Films that contain boron: density of states near the Fermi level and work function

Below are 9 films that contain boron. For each one the table gives the density of states near the Fermi level and work function, as calculated with optB86b-vdW in VASP 6.6.1. Structure relaxation was done separately, with PBEsol, ahead of the calculations reported here.

```
crystal         crystal structure                    film  DOS within 0.2 eV of the Fermi level (states/eV per atom)  work function (eV)
Co3B(100)                    Pnma                   7.6 Å                                                       1.02                 4.9
FeCo2NiB2(110)               Fmm2                   7.2 Å                                                       0.94                 4.8
Fe2B(101)                  I4/mcm                   6.4 Å                                                       0.87                 4.5
Fe2MoB4(001)                 Immm                  18.8 Å                                                       0.53                 4.8
Nb2WB6(11-20)                   –   9 Å, W at the surface                                                       0.41                 5.5
LaNiBP(100)                P4/nmm                  12.1 Å                                                       0.38                 3.6
NbB2(11-20)                     –  9 Å, Nb at the surface                                                       0.32                 4.9
TaNb2B6(11-20)                  –  9 Å, Ta at the surface                                                       0.28                 5.0
HfNb2B6(11-20)                  –  9 Å, Hf at the surface                                                       0.14                 4.6
```

There is no obvious link between density of states near the Fermi level and work function among these crystals. The largest work function in the table belongs to Nb2WB6(11-20) (5.5 eV). The smallest work function belongs to LaNiBP(100) (3.6 eV). A mean work function of 5.0 eV applies to the 4 crystals that contain niobium, against 4.5 eV for all other entries.